Fermi velocity, lattice parameter a and density of crystals with the rock-salt structure

For 10 crystals with the rock-salt structure we calculated the Fermi velocity, lattice parameter a and density with r2SCAN+SOC, using the unnamed code. The results are collected in the table below.

```
crystal	mean Fermi velocity (×10⁵ m/s)	a (Å)	density (g/cm³)
InSb	9.549	6.093	6.95
GaP	8.109	5.118	4.99
GaAs	9.261	5.331	6.34
TaC	9.938	4.460	14.44
ScTe	5.599	5.886	5.62
InTe	9.505	6.233	6.65
NbC	8.422	4.482	7.74
InP	6.968	5.492	5.85
ScSe	6.602	5.461	5.05
GaSb	11.793	5.743	6.71
```

Of the crystals considered, TaC has the highest density, at 14.44 g/cm³, whereas GaP, at 4.99 g/cm³, has the lowest. The Fermi velocity and the density broadly increase together across the table. The comparison of GaP with ScTe runs counter to this trend. Although GaP has the higher Fermi velocity of the two (8.109 ×10⁵ m/s against 5.599 ×10⁵ m/s), its density is lower (4.99 g/cm³ against 5.62 g/cm³).